Below are calculated density and volume per atom for 8 crystals that contain boron. The calculations used PBEsol+D3(BJ) and ran in GPAW 26.7.0. The mean atomic mass is not a calculated result. It follows directly from each formula.

```
crystal    structure  density (g/cm³)  mean atomic mass (u)  volume per atom (Å³)
BAs      zinc blende              5.4                    43                 13.28
BP       zinc blende              3.1                    21                 11.31
ZrB2          P6/mmm              6.4                    38                  9.81
HfB2          P6/mmm             11.6                    67                  9.56
MgB2          P6/mmm              2.8                    15                  9.23
NbB2          P6/mmm              7.2                    38                  8.86
RuB2            Pmmn              7.8                    41                  8.67
TiB2          P6/mmm              4.7                    23                  8.16
```

BAs has the largest volume per atom in the table, at 13.28 Å³. TiB2 has the smallest, at 8.16 Å³. Does the mean atomic mass follow the volume per atom here? Not in any clear way.